# Table of defect formation energy, maximum atomic spin moment and maximum shift of a host atom for point defects in crystals that contain manganese

Below are 10 point defects in crystals that contain manganese with their defect formation energy, maximum atomic spin moment and maximum shift of a host atom. All values were calculated with PBEsol using the unnamed code.

```
crystal	crystal structure	defect	defect formation energy (eV)	max. spin moment of an atom (μB)	max. shift of a host atom (Å)
MnPt5P	P4/mmm	P interstitial, cell of 29 atoms	1.866	3.882	0.29
MnPd2	Pnma	Pd vacancy (site 1 of 2), cell of 23 atoms	1.620	3.827	0.07
Sc2MnPt9	P4/mmm	Mn-on-Pt antisite (site 1 of 4), cell of 24 atoms	0.370	3.764	0.04
V2Mn2O7	C2/m	Mn interstitial, cell of 34 atoms	1.704	3.736	1.14
TiMnRh2	Heusler	Mn-on-Rh antisite, cell of 32 atoms	1.237	3.638	0.06
MnO2	P4_2/mnm	O vacancy, cell of 23 atoms	0.423	2.599	0.15
Y2Mn2O7	Fd-3m	Y vacancy, cell of 43 atoms	11.198	2.408	0.25
CsMn2P2	I4/mmm	Mn vacancy, cell of 24 atoms	1.722	1.728	0.19
MnP	Pnma	P-on-Mn antisite, cell of 32 atoms	1.477	1.412	0.26
MnSe2	Pa-3	H interstitial, cell of 25 atoms	0.310	1.218	0.07
```

The largest maximum shift of a host atom in the table belongs to the Mn interstitial in V2Mn2O7, at 1.14 Å, and the smallest maximum shift of a host atom belongs to the Mn-on-Pt antisite in Sc2MnPt9, at 0.04 Å. On the whole, a larger maximum shift of a host atom goes along with a higher defect formation energy in this table. Not every pair fits. The maximum shift of a host atom of the Mn interstitial in V2Mn2O7 is larger than that of the Y vacancy in Y2Mn2O7 (1.14 Å against 0.25 Å), and still the defect formation energy of the Mn interstitial in V2Mn2O7 is lower (1.704 eV against 11.198 eV). The 3 crystals that contain oxygen have a mean maximum shift of a host atom of 0.51 Å, the others one of 0.14 Å.

Defects are treated as neutral here, and the energies are for atoms exchanged with the pure elements.